Listed here are 9 crystals of two elements together with their volume per atom, Young's modulus and minimum direct gap, each obtained from a rev-vdW-DF2 calculation in CP2K 2026.2.

```
crystal    structure  volume per atom (Å³)  Young's modulus (GPa)  minimum direct gap (eV)
Sn3N4          I-43d                 15.43                    121                    0.399
BP       zinc blende                 11.65                    366                    3.483
BP          wurtzite                 11.76                    366                    2.824
ZrO2       CdI2 type                 14.41                     90                    4.337
WO2         P6_3/mmc                 11.44                    175                    1.592
BaTe       rock salt                 43.56                     44                    1.878
NbN           I4_1md                 11.00                    560                    0.653
CsH        rock salt                 32.11                     19                    2.196
MoTe2       P6_3/mmc                 26.50                     68                    0.957
```

Of the crystals in the table, NbN has the highest Young's modulus, at 560 GPa, and CsH has the lowest, at 19 GPa. Sorting the table by volume per atom shows the Young's modulus changing in the opposite direction in most cases, if not in all. Compare BP (wurtzite) with WO2. The former has the larger volume per atom, 11.76 Å³ against 11.44 Å³, but its Young's modulus is higher, 366 GPa against 175 GPa.